# Crystals that contain nickel: computed formation energy, density and mean nearest-neighbour distance

Using SIESTA with LDA, the formation energy, density and mean nearest-neighbour distance were calculated for 9 crystals that contain nickel, and the table below gives the values.

\begin{tabular}{lrrr}
\hline
crystal & formation energy (eV/atom) & density (g/cm³) & mean nearest-neighbour distance (Å) \\
\hline
In2NiAu (P2/m) & -0.16 & 10.63 & 2.6388 \\
NiMo (R-3m) & 0.21 & 10.11 & 2.6146 \\
Ni3Sn (Cu3Au type) & -0.18 & 10.06 & 2.5813 \\
Al4Ni (R-3m) & -0.20 & 3.91 & 2.5686 \\
Zn2Ni3Sn2 (C2/m) & -0.10 & 8.45 & 2.4244 \\
NiAsSe3 (C2/m) & -0.10 & 6.07 & 2.4241 \\
Ni2Pd5Si2Ge2 (P3m1) & -0.39 & 9.07 & 2.4055 \\
CoNiPt2Ir4Si8 (Cm) & -0.73 & 11.48 & 2.3341 \\
Ni2PdPtSi4 (Pm) & -0.63 & 8.47 & 2.3054 \\
\hline
\end{tabular}

- Where the formation energy is higher, the mean nearest-neighbour distance is mostly larger too.
- NiAsSe3 and Ni3Sn run against this tendency: the formation energy of NiAsSe3 is higher (−0.10 eV/atom against −0.18 eV/atom), yet its mean nearest-neighbour distance is smaller (2.4241 Å against 2.5813 Å).
- The mean nearest-neighbour distance spans from 2.3054 Å for Ni2PdPtSi4 up to 2.6388 Å for In2NiAu.